For 6 crystals of space group P2/c, the effective electron mass and formation energy were calculated with r2SCAN+D3(BJ) using VASP 6.6.1, and the results are collected in the following table.

| crystal | electron mass (mₑ) | formation energy (eV/atom) |
|---|---|---|
| TeH8C13 | 6.728 | 0.04 |
| Cd2SO4 | 0.368 | -1.34 |
| Hg2SO4 | 0.381 | -1.10 |
| H8SeC13 | 2.254 | 0.01 |
| Hg2TeO4 | 0.224 | -0.66 |
| Cu2SO4 | 0.695 | -0.91 |

As a rule, though not without exceptions, the crystals whose formation energy is higher are also those whose effective electron mass is larger. A case that does not fit is that of Hg2TeO4 and Hg2SO4. The formation energy is -0.66 eV/atom for Hg2TeO4 and -1.10 eV/atom for Hg2SO4, and the effective electron mass is 0.224 mₑ and 0.381 mₑ, so the crystal with the higher formation energy here has the smaller effective electron mass.